# Crystals of space group Pna2_1 that contain nitrogen: band gap, density and lattice parameter c

The table lists the band gap, density and lattice parameter c of 12 crystals of space group Pna2_1 that contain nitrogen. All values were calculated with PBEsol in Quantum ESPRESSO.

```
crystal  band gap (eV)  density (g/cm³)  c (Å)
ScAlN2           2.514             3.48   4.80
CdN2             0.700             6.53   3.82
ScGaN2           3.211             4.69   5.12
ScInN2           2.016             5.28   5.48
MgGeN2           2.757             4.40   5.18
MgSnN2           1.135             5.09   5.48
ZnSiN2           3.418             4.92   5.03
MgSiN2           4.056             3.13   5.00
GaInN2           0.642             6.64   5.45
BeSiN2           4.951             3.24   4.67
Zn2NCl           2.092             4.60   5.88
ZnSnN2           0.168             6.57   5.47
```

The density ranges from 3.13 g/cm³ for MgSiN2 to 6.64 g/cm³ for GaInN2. In most pairs of crystals, the one with the larger band gap has the lower density. ZnSiN2 does not fit this pattern when set beside ScAlN2. Its band gap is larger, 3.418 eV against 2.514 eV. Its density is higher, 4.92 g/cm³ against 3.48 g/cm³. The series MgSiN2 3.13 g/cm³, MgGeN2 4.40 g/cm³, MgSnN2 5.09 g/cm³ differs in one element only. That element moves down its group, and the density grows with each step. The mean density is 3.76 g/cm³ for the 3 crystals that contain silicon. For the rest it is 5.25 g/cm³.